# Computed density of states near the Fermi level, volume per atom and Fermi velocity for a set of crystals that contain palladium

The table below lists the density of states near the Fermi level, volume per atom and Fermi velocity of 9 crystals that contain palladium, as calculated with PBEsol in ABINIT 10.8.3.

\begin{tabular}{lrrr}
\hline
crystal & DOS within 0.2 eV of the Fermi level (states/eV per atom) & volume per atom (Å³) & mean Fermi velocity (×10⁵ m/s) \\
\hline
AlCuAgPd (F-43m) & 0.32 & 14.092 & 10.8 \\
InCuAgPd (F-43m) & 0.33 & 15.677 & 11.1 \\
LiPd (WC type) & 0.33 & 13.502 & 7.5 \\
CuAgPdGe (F-43m) & 0.40 & 14.566 & 7.3 \\
BePd (CsCl type) & 0.40 & 10.957 & 6.0 \\
LuPd2Pb (Heusler) & 0.45 & 18.918 & 6.3 \\
PdPtSi (half-Heusler) & 0.46 & 15.146 & 6.3 \\
TiPd (CsCl type) & 1.54 & 15.387 & 3.6 \\
Ni3Pd (Fm-3m) & 1.61 & 11.682 & 2.4 \\
\hline
\end{tabular}

The densities of states near the Fermi level range from 0.32 states/eV per atom for AlCuAgPd to 1.61 states/eV per atom for Ni3Pd. An inverse relation between density of states near the Fermi level and Fermi velocity is observed: a higher density of states near the Fermi level mostly goes with a lower Fermi velocity. This does not hold for LuPd2Pb compared with BePd. With a higher density of states near the Fermi level, 0.45 states/eV per atom versus 0.40 states/eV per atom, LuPd2Pb nonetheless has a higher Fermi velocity, 6.3 ×10⁵ m/s versus 6.0 ×10⁵ m/s. Separating the 3 crystals that contain copper from the others gives mean densities of states near the Fermi level of 0.35 states/eV per atom and 0.80 states/eV per atom, respectively.